Degree of spin polarisation near the Fermi level and Fermi velocity of crystals of three elements

We calculated the degree of spin polarisation near the Fermi level and Fermi velocity of 6 crystals of three elements with optB86b-vdW, using VASP. The results are given in the table. All structures were first relaxed with PBEsol.

| crystal | degree of spin polarisation (%) | mean Fermi velocity (×10⁵ m/s) |
|---|---|---|
| TiCrN2 (P4/mmm) | 4.26 | 5.028 |
| Co2RhIr (Cm) | 4.47 | 3.099 |
| FeCoB2 (Amm2) | 27.58 | 1.968 |
| CoMoSi (half-Heusler) | 35.02 | 1.853 |
| MnAl2Fe (P4/mmm) | 57.21 | 2.692 |
| CrAlCo2 (Heusler) | 99.57 | 1.244 |

Of all entries, CrAlCo2 has the highest degree of spin polarisation near the Fermi level (99.57 %). TiCrN2 has the lowest (4.26 %). The degree of spin polarisation near the Fermi level tends to fall as the Fermi velocity rises. The tendency does not hold for MnAl2Fe and FeCoB2. Although the Fermi velocity of MnAl2Fe is higher (2.692 ×10⁵ m/s against 1.968 ×10⁵ m/s), its degree of spin polarisation near the Fermi level is higher (57.21 % against 27.58 %).